Calculated density and band gap of crystals that contain tellurium

We calculate density and band gap for 11 crystals that contain tellurium with r2SCAN, using the unnamed plane-wave code, and list them below.

```
crystal        structure  density (g/cm³)  band gap (eV)
GaIn3Te2S4            Cm              4.3            2.0
Al2TeS2           I4_1md              3.2            3.1
Mg4CdHg5Te10          C2              5.9            0.8
Al2TeSe4            I4/m              4.4            1.7
Al6Ag2As3PTe4       Fmm2              4.5            1.1
MnTe                R-3m              6.1            0.6
MgCd4Te4Se           R3m              5.3            1.0
Cd3Pb3Te5S          Pmmm              7.4            0.0
Pb6Te2Se3S          P3m1              8.0            0.7
CdNiTeSe             R3m              6.1            0.0
Cd2TeSe            I-42d              5.6            1.0
```

Crystals that contain aluminium (3 in the table) average 2.0 eV in band gap, against 0.8 eV for the others. Crystals with a larger band gap tend to have a lower density. Not every pair follows the rule. The band gap of Pb6Te2Se3S is larger than that of CdNiTeSe, 0.7 eV against 0.0 eV, yet its density, 8.0 g/cm³, is higher than that of CdNiTeSe, 6.1 g/cm³.